### Heat capacity at 300 K, minimum optical phonon frequency and Debye temperature of crystals of space group I4/mmm that contain ruthenium: calculated values

Using VASP with PBEsol, I calculated the heat capacity at 300 K, minimum optical phonon frequency and Debye temperature of 10 crystals of space group I4/mmm that contain ruthenium, and these are the values.

| crystal | isobaric heat capacity at 300 K (J/(K·mol of atoms)) | min. optical phonon at Γ (cm⁻¹) | elastic Debye temperature (K) |
|---|---|---|---|
| BaRu2As2 | 23.9 | 81 | 290 |
| LaRu2As2 | 24.6 | 98 | 333 |
| SrRu2P2 | 22.6 | 101 | 381 |
| LaRu2P2 | 22.8 | 101 | 399 |
| SrRu2As2 | 24.0 | 103 | 309 |
| YRu2Ge2 | 23.8 | 113 | 350 |
| YRu2P2 | 22.6 | 115 | 501 |
| YRu2Si2 | 22.4 | 142 | 448 |
| CaRu2As2 | 23.8 | 142 | 370 |
| Al2Ru | 21.9 | 253 | 625 |

- Crystals with a higher Debye temperature mostly have a higher minimum optical phonon frequency as well.
- An exception to this tendency: LaRu2P2 has a Debye temperature of 399 K, above the 350 K of YRu2Ge2, but its minimum optical phonon frequency (101 cm⁻¹) is lower than that of YRu2Ge2 (113 cm⁻¹).
- The highest minimum optical phonon frequency I found is that of Al2Ru (253 cm⁻¹). The lowest minimum optical phonon frequency is that of BaRu2As2 (81 cm⁻¹).